### Density and volume per atom of crystals of space group R3m

Using VASP 6.6.1 with r2SCAN+rVV10, we computed the density and volume per atom of 6 crystals of space group R3m. The table gives the values. We did not compute the mean atomic mass. It was obtained from the chemical formula.

```
crystal  density (g/cm³)  volume per atom (Å³)  mean atomic mass (u)
SrCl2               2.85                  30.8                 52.84
SbAs                6.31                  25.9                 98.34
PbS2                6.54                  22.9                 90.44
MoS2                4.91                  18.0                 53.36
PtS2                8.06                  17.8                 86.40
BN                  2.35                   8.8                 12.41
```

In most cases, the crystals with the higher density also showed the higher mean atomic mass. An exception to this was found in PtS2 compared with SbAs: 8.06 g/cm³ against 6.31 g/cm³ for the density, which is higher for PtS2, but 86.40 u against 98.34 u for the mean atomic mass, which is lower for PtS2. For SbAs the mean atomic mass was higher than for PtS2, yet the density was lower. This followed from the volume per atom, which was 25.9 Å³ for SbAs and 17.8 Å³ for PtS2. At the top of the range for density was PtS2 with 8.06 g/cm³. At the bottom was BN with 2.35 g/cm³.